# Computed substitution energy and change in volume per atom of point defects in crystals that contain cobalt

Here you find 11 point defects in crystals that contain cobalt. For each of them, the substitution energy and change in volume per atom were calculated with r2SCAN+rVV10 in the unnamed code, and the table shows the results.

| crystal | crystal structure | defect | substitution energy (eV) | change in volume (%) |
|---|---|---|---|---|
| CoSi | P2_13 | Nb-doped, cell of 32 atoms | 2.710 | 4.0 |
| CoH2O2 | C2/m | Ag-doped, cell of 30 atoms | 2.300 | 3.8 |
| V7Co | Im-3m | Zr-doped, cell of 32 atoms | 1.472 | 2.0 |
| YGa5Co | P4/mmm | Fe-doped, cell of 28 atoms | 0.713 | 0.2 |
| Al4CoNi3 | P4/mmm | Fe-doped, cell of 64 atoms | 0.712 | 0.0 |
| V3Co | Pm-3n | W-doped, cell of 32 atoms | 0.518 | 0.8 |
| NbAlCo2 | Heusler | Ga-doped, cell of 32 atoms | 0.388 | -0.1 |
| AlFeCo2 | Heusler | Ge-doped, cell of 32 atoms | 0.385 | 0.2 |
| CoPtO2 | R-3m | Cu-doped, cell of 28 atoms | 0.137 | -0.7 |
| Ti4Co7Ge6 | Im-3m | As-doped, cell of 34 atoms | -0.113 | 0.1 |
| TiCoSi | P-62m | Ni-doped, cell of 27 atoms | -0.244 | 0.2 |

The change in volume per atom ranges from -0.7 % for Cu-doped CoPtO2 to 4.0 % for Nb-doped CoSi. As a tendency, a crystal with a higher substitution energy also has a larger change in volume per atom. One exception is Ga-doped NbAlCo2, whose substitution energy of 0.388 eV is higher than the -0.244 eV of Ni-doped TiCoSi, whilst its change in volume per atom, -0.1 %, is smaller than 0.2 %. The defect energies are for neutral defects, with atoms exchanged with the pure elements.